The following table gives the band gap and mean nearest-neighbour distance for 9 crystals that contain silicon. The values are results of WC calculations run in GPAW 26.7.0.

\begin{tabular}{lrrr}
\hline
crystal & structure & band gap (eV) & mean nearest-neighbour distance (Å) \\
\hline
NiSi & Pmmn & 0.0 & 2.3333 \\
Pd2Si & P-62m & 0.0 & 2.4615 \\
Si5Sn & P-3m1 & 0.0 & 2.3980 \\
RuSi & P2\_13 & 0.2 & 2.3875 \\
Si5Ge & P-3m1 & 0.2 & 2.3648 \\
Cu2SiS3 & Cmc2\_1 & 1.2 & 2.1734 \\
HfSiO4 & Cmmm & 1.7 & 1.8542 \\
Si2GeN4 & Imma & 1.8 & 1.8308 \\
SiN2 & Pa-3 & 5.1 & 1.6067 \\
\hline
\end{tabular}

As a rule, though not without exceptions, a larger mean nearest-neighbour distance is accompanied by a smaller band gap. A counterexample is provided by RuSi and NiSi. The former has the larger mean nearest-neighbour distance, 2.3875 Å as opposed to 2.3333 Å, but the larger band gap, 0.2 eV as opposed to 0.0 eV.